A table of ionisation energy and band gap for films that contain oxygen

For 7 films that contain oxygen, we calculated the ionisation energy and band gap using PBEsol+U as implemented in VASP 6.6.1, and the results are collected here. We used structures previously relaxed at the PBE level.

```
crystal       crystal structure    film  ionisation energy (eV)  band gap (eV)
TiWO4(001)               P2_1/c   9.9 Å                    4.96           0.29
MgZnO2(110)              P4/mmm   8.6 Å                    5.20           1.89
TiO2(001)              I4_1/amd  12.1 Å                    6.16           1.70
ZnSn2O5(001)               Cmcm  10.4 Å                    6.68           0.73
TiSnO4(100)               I-4m2   7.8 Å                    7.11           2.54
VAlO4(100)                I-4m2   3.7 Å                    7.80           2.99
TiSiO4(100)                Cmmm   6.3 Å                    7.91           3.65
```

Crystals with a larger band gap tend to have a higher ionisation energy as well. MgZnO2(110) and ZnSn2O5(001) go against this trend: MgZnO2(110) has the larger band gap of the two (1.89 eV against 0.73 eV), yet its ionisation energy is lower (5.20 eV against 6.68 eV). TiSiO4(100) shows the largest band gap in the table, at 3.65 eV, while TiWO4(001) shows the smallest, at 0.29 eV.